Calculated surface energy, mean nearest-neighbour distance and density of states near the Fermi level of films that contain mercury

Calculations with PBEsol in VASP 6.6.1 provide the surface energy, mean nearest-neighbour distance and density of states near the Fermi level of the 9 films that contain mercury shown in the table below.

```
crystal,crystal structure,film,surface energy (J/m²),mean nearest-neighbour distance (Å),DOS within 0.2 eV of the Fermi level (states/eV per atom)
HgPt3(111),Cu3Au type,9.2 Å,1.3,2.77,1.05
HgTe(100),I-4m2,5.9 Å,0.2,2.98,0.40
YHg(110),CsCl type,10.4 Å,1.0,3.13,1.31
LaHg2(11-20),P6/mmm,10.0 Å,1.0,3.04,0.92
HgPtSn(110),half-Heusler,6.8 Å,0.8,2.74,0.60
KHg2(110),Imma,8.6 Å,0.3,3.15,0.38
Ti2HgSn(110),Pmmm,9.7 Å,1.2,2.86,1.03
TaHgS2(11-20),R-3m,5.0 Å,0.7,2.56,0.26
RbHg2(100),Imma,5.3 Å,0.3,3.21,0.55
```

Of the crystals listed, YHg(110) has the highest density of states near the Fermi level, at 1.31 states/eV per atom, and TaHgS2(11-20) the lowest density of states near the Fermi level, at 0.26 states/eV per atom. In general, the density of states near the Fermi level increases with the surface energy, although the correspondence is not strict. TaHgS2(11-20) departs from this tendency. Its surface energy is higher than that of HgTe(100) (0.7 J/m² against 0.2 J/m²), yet its density of states near the Fermi level is lower (0.26 states/eV per atom against 0.40 states/eV per atom).